For 10 crystals of space group Amm2, minimum direct gaps were calculated with LDA, using GPAW. The table gives the results. All crystals were relaxed with r2SCAN first. Unlike the other columns, the mean atomic mass needs no calculation. The formula fixes it.

| crystal | minimum direct gap (eV) | mean atomic mass (u) |
|---|---|---|
| K3Ta2NbB2O12 | 2.42 | 39 |
| CsLuTi2O6 | 2.95 | 50 |
| ScNbPb2O6 | 2.73 | 65 |
| Hf2SnPb3O9 | 2.80 | 83 |
| ZrTiGe2O6 | 2.37 | 38 |
| BaSrZr2O6 | 3.43 | 50 |
| ZrSnPb2O6 | 2.26 | 72 |
| Ti2SnPbO6 | 1.54 | 52 |
| BaTiO3 | 2.56 | 47 |
| RbScHf2O6 | 3.59 | 58 |

RbScHf2O6 has the largest minimum direct gap in the table, 3.59 eV. Ti2SnPbO6 has the smallest, 1.54 eV. Sorting by mean atomic mass does not bring out any clear order in minimum direct gap.